### Computed values of minimum direct gap, formation energy and lattice parameter a in crystals of space group Pmm2 that contain nitrogen

The workflow computed minimum direct gap, formation energy and lattice parameter a for 7 crystals of space group Pmm2 that contain nitrogen. It used PBE+D3(BJ) as the method and VASP 6.6.1 as the program. The results are collected in the following table. The mean atomic mass is not a calculated result. It follows directly from the chemical formula.

| crystal | minimum direct gap (eV) | formation energy (eV/atom) | mean atomic mass (u) | a (Å) |
|---|---|---|---|---|
| ScNbBr2N2 | 0.85 | -1.490 | 54.3 | 3.498 |
| Hf2BrN2Cl | 2.15 | -1.899 | 83.4 | 3.514 |
| Al2GaInN4 | 0.80 | -0.399 | 36.8 | 3.269 |
| Al2Ga3B3N8 | 1.88 | -0.507 | 25.5 | 2.857 |
| Ti2BrN2Cl | 0.58 | -1.569 | 39.9 | 3.298 |
| Al3GaB4N8 | 2.24 | -0.642 | 19.1 | 2.811 |
| Zr2BrN2Cl | 1.83 | -1.835 | 54.3 | 3.565 |

The minimum direct gap ranges from 0.58 eV for Ti2BrN2Cl to 2.24 eV for Al3GaB4N8. No clear tendency links the lattice parameter a to the minimum direct gap in these data. Going down the group in the series Ti2BrN2Cl 0.58 eV, Zr2BrN2Cl 1.83 eV, Hf2BrN2Cl 2.15 eV, the minimum direct gap increases at every step. Compare ScNbBr2N2 with Hf2BrN2Cl. Their lattice parameter a values, 3.498 Å and 3.514 Å, are nearly the same. Their minimum direct gap values, 0.85 eV and 2.15 eV, are clearly different.